This table holds calculated lattice parameter b, lattice parameter a and density of states near the Fermi level for 7 crystals of space group Immm that contain palladium. The method was PBE, and the program was CP2K.

```
crystal      b (Å)  a (Å)  DOS within 0.2 eV of the Fermi level (states/eV per atom)
NiPd2Si6      5.86  3.958                                                      0.305
CoPd2Si6      5.79  3.934                                                      0.224
Co2PdSi6      5.68  3.835                                                      0.289
PdW2B2        4.80  3.231                                                      0.316
CuPd3Sn2      4.26  3.653                                                      0.424
AuPd2         4.01  2.847                                                      1.378
Pd2Pt4Si2Ge   3.99  3.967                                                      0.292
```

- Top of the range in lattice parameter a: Pd2Pt4Si2Ge, 3.967 Å. Bottom: AuPd2, 2.847 Å.
- A larger lattice parameter a usually goes with a lower density of states near the Fermi level in this table.
- Compare NiPd2Si6 and Co2PdSi6. NiPd2Si6 has the larger lattice parameter a, 3.958 Å against 3.835 Å. Its density of states near the Fermi level, 0.305 states/eV per atom, is still higher than the 0.289 states/eV per atom of Co2PdSi6.
- The same break in the trend appears for Pd2Pt4Si2Ge and CoPd2Si6. The lattice parameter a of Pd2Pt4Si2Ge (3.967 Å) is larger than that of CoPd2Si6 (3.934 Å). Even so, the density of states near the Fermi level of Pd2Pt4Si2Ge (0.292 states/eV per atom) is higher than that of CoPd2Si6 (0.224 states/eV per atom).
- Group 1: the 4 crystals that contain silicon, mean lattice parameter a 3.924 Å. Group 2: all others, mean lattice parameter a 3.244 Å.